### Calculated density of states near the Fermi level and density for crystals of two elements

The table lists 11 crystals of two elements with their density of states near the Fermi level and density, calculated with PBE in VASP 6.6.1. The mean atomic mass is not a result of the calculations. It follows from the formula.

```
crystal,structure,DOS within 0.2 eV of the Fermi level (states/eV per atom),mean atomic mass (u),density (g/cm³)
TaGe2,I4/mmm,0.29,108.7,11.0
TaC,R3m,0.43,96.5,11.4
FePd3,Pmmn,0.66,93.8,10.6
InNi,CsCl type,0.47,86.8,9.2
Ge7Sn,Pmm2,0.04,78.4,5.1
ZnGa2,P4/mmm,0.33,68.3,6.2
TiGa2,P6/mmm,0.85,62.4,6.5
Cr3Ga,Pm-3n,0.70,56.4,7.7
BAs,NiAs type,0.32,42.9,5.7
TiP,P6_3/mmc,0.38,39.4,4.2
TiAl2,Cmmm,0.45,33.9,3.5
```

The density ranges from 3.5 g/cm³ for TiAl2 to 11.4 g/cm³ for TaC. The density and the mean atomic mass tend to rise together: a higher density usually means a higher mean atomic mass. Cr3Ga and Ge7Sn go against this tendency: Cr3Ga has the higher density (7.7 g/cm³ against 5.1 g/cm³), yet its mean atomic mass, 56.4 u, is lower than that of Ge7Sn, 78.4 u. Density is the ratio of mean atomic mass to volume per atom. The atoms of Ge7Sn are heavier than those of Cr3Ga, but the volume per atom is larger by more: 25.35 Å³ against 12.10 Å³. Hence Ge7Sn is the less dense crystal.